Crystals of space group Pmm2: Poisson's ratio, Young's modulus, transverse speed of sound and volume per atom

Each row is one of 14 crystals of space group Pmm2. The Poisson's ratio, Young's modulus, transverse speed of sound and volume per atom come from calculations with PET-OMat-S. The program was UPET 0.3.1.

```
crystal     Poisson's ratio  Young's modulus (GPa)  transverse speed of sound (km/s)  volume per atom (Å³)
Cu3SbTe4              0.410                   25.8                             1.236                28.550
Fe2NiPd               0.327                  156.1                             2.538                12.584
Ge5Pb3                0.364                   31.4                             1.316                30.759
NiCuIrRu              0.293                  285.2                             2.872                12.907
Zn3Ag3Sn2             0.422                   27.8                             1.102                19.552
Fe2PdPt               0.274                  172.7                             2.343                13.898
MnFe2CoNi8            0.272                  233.2                             3.254                11.095
Co3Ni3Cu2             0.313                  203.9                             2.937                11.066
TaNbMo2P4             0.243                  301.3                             3.890                15.277
ZrWN2                 0.252                  445.3                             3.980                11.206
ZnNiCuPt              0.355                  143.0                             2.080                13.017
TiMnZnPb              0.331                   68.7                             1.721                17.883
GeSnPbC               0.337                   49.6                             1.631                24.472
KLaHf2O6              0.262                  207.0                             3.321                14.086
```

Here Poisson's ratio and transverse speed of sound mostly move in opposite directions. A higher Poisson's ratio usually comes with a lower transverse speed of sound. Compare Co3Ni3Cu2 and Fe2PdPt. Co3Ni3Cu2 has the higher Poisson's ratio, 0.313 against 0.274. But its transverse speed of sound, 2.937 km/s, is higher than the 2.343 km/s of Fe2PdPt.

Not all of these crystals are known to be makeable. Some exist only on paper, and these calculations do not settle the matter.